We computed gap between filled and empty levels and distance to the site's neighbours with PBEsol in the unnamed plane-wave code for 7 tellurium-doped crystals that contain nitrogen, and the table gives the results.

```
crystal     crystal structure                      defect  gap between filled and empty levels (eV)  mean distance to neighbours (Å)
Si3N4                    P31c  Te-doped, cell of 28 atoms                                     2.123                           2.0637
GaN                  wurtzite  Te-doped, cell of 36 atoms                                     0.000                           2.2460
Al4Ga2P3N3               P3m1  Te-doped, cell of 48 atoms                                     0.000                           2.5552
Ge3N4                  P6_3/m  Te-doped, cell of 28 atoms                                     1.018                           2.1042
AlN               zinc blende  Te-doped, cell of 54 atoms                                     0.000                           2.1902
AgCSN                    Pnnm  Te-doped, cell of 32 atoms                                     1.963                           2.0315
Hf3N4                   I-43d  Te-doped, cell of 56 atoms                                     1.135                           2.3725
```

On the whole, a crystal with a larger gap between filled and empty levels usually has a smaller distance to the site's neighbours. The tendency does not hold for Te-doped Hf3N4 compared with Te-doped AlN. Although the gap between filled and empty levels of Te-doped Hf3N4 is larger, at 1.135 eV against 0.000 eV, its distance to the site's neighbours of 2.3725 Å is larger than the 2.1902 Å of Te-doped AlN.